## Table of crystals of four elements with their computed band gap, maximum instantaneous d-shell moment and maximum lasting d-shell moment

What you see in the table are the band gap, maximum instantaneous d-shell moment and maximum lasting d-shell moment of 10 crystals of four elements, calculated with PBEsol+DMFT using w2dynamics. Before any of this, the structures had already been relaxed with PBEsol. DMFT describes the paramagnet at 600 K. We didn't compute the mean atomic mass. It is set by the formula of each crystal.

```
crystal             band gap (eV)  max. instantaneous moment of a d shell (μB)  max. lasting moment of a d shell (μB)  mean atomic mass (u)
SrMnWO6 (P312)               2.67                                         3.15                                   2.95                 46.93
V4Fe7RhSi4 (P-43m)           0.00                                         1.78                                   0.65                 50.62
SrMnSO6 (P312)               2.73                                         3.17                                   2.96                 30.07
TiTaWC3 (Imm2)               0.00                                         1.51                                   0.09                 74.78
Ba2ScRuO6 (Fm-3m)            1.05                                         2.63                                   2.31                 51.67
BaMnAsF (P4/nmm)             1.11                                         4.59                                   4.54                 71.55
MnGaNiRh (Pmmm)              0.00                                         3.83                                   3.71                 71.57
MnPbAsF (P4/nmm)             0.36                                         4.41                                   4.33                 89.01
GaFe2AgTe4 (Fmm2)            0.00                                         2.91                                   2.77                 99.96
GaFe2AgTe4 (Aem2)            0.00                                         2.86                                   2.72                 99.96
```

If you sort by mean atomic mass, the band gap tends to drop as you go along. It is a tendency, not a strict rule. MnPbAsF and V4Fe7RhSi4 go against the trend. MnPbAsF has the higher mean atomic mass of the two (89.01 u versus 50.62 u), but its band gap of 0.36 eV is larger than the 0.00 eV we get for V4Fe7RhSi4. Group the crystals into those that contain oxygen, 3 of them, and the others. The mean band gap is 2.15 eV for the first group and 0.21 eV for the second. BaMnAsF (71.55 u) and MnGaNiRh (71.57 u) are close in mean atomic mass. In band gap they are clearly apart, at 1.11 eV and 0.00 eV.